**Calculated surface energy and minimum direct gap of films with (100) faces**

All values in the table are calculated. They cover the surface energy and minimum direct gap of 8 films with (100) faces and come from r2SCAN runs in VASP.

```
crystal	crystal structure	film	surface energy (J/m²)	minimum direct gap (eV)
InTlS2(100)	I4/mcm	11.6 Å	0.22	1.4
CdHg4S5(100)	Imm2	6.2 Å	0.32	1.3
PbO2(100)	rutile	5.0 Å	0.96	1.2
BaZrO3(100)	I4/mcm	6.0 Å	1.12	4.2
MgBi2O6(100)	P4_2/mnm	9.7 Å	1.15	1.0
MgNb2S4(100)	Pnnm	5.7 Å	1.21	0.5
ZrHf3O8(100)	Cmmm	10.3 Å	1.36	3.1
HfSnO4(100)	C2/m	10.5 Å	1.37	2.7
```

The surface energy ranges from 0.22 J/m² for InTlS2(100) to 1.37 J/m² for HfSnO4(100). The values give no clear sign that minimum direct gap and surface energy are connected in this set. Averaged over the 3 crystals that contain sulfur, the surface energy is 0.58 J/m². For the others it is 1.19 J/m².